This table holds elastic constant C44, degree of spin polarisation near the Fermi level and net spin moment per atom for 8 crystals that contain hafnium. The calculations used r2SCAN as implemented in VASP 6.6.1.

```
crystal             C44 (GPa)  degree of spin polarisation (%)  net moment per atom (μB)
HfTiBr6 (Fm-3m)          12.9                           100.00                     0.250
HfTiCl6 (Fm-3m)          14.2                           100.00                     0.250
HfCo (CsCl type)         81.8                            63.48                     0.489
HfCo3 (Cu3Au type)      117.6                            93.78                     0.688
HfCrN2 (P4/mmm)         144.2                            38.19                     0.762
HfCrC2 (P4/mmm)         145.6                            83.43                     0.496
Hf3CrN4 (Pm-3m)         152.4                            17.40                     0.448
HfCr3N4 (Pm-3m)         163.6                            17.92                     1.104
```

The highest elastic constant C44 is found for HfCr3N4 (163.6 GPa), the lowest elastic constant C44 for HfTiBr6 (12.9 GPa). In most cases, the crystal with the higher degree of spin polarisation near the Fermi level has the lower elastic constant C44. Compare HfCo3 and HfCo. HfCo3 has a higher degree of spin polarisation near the Fermi level (93.78 %, against 63.48 % for HfCo), but a higher elastic constant C44 (117.6 GPa, against 81.8 GPa). The mean elastic constant C44 is 151.4 GPa for the 4 crystals that contain chromium and 56.6 GPa for the rest.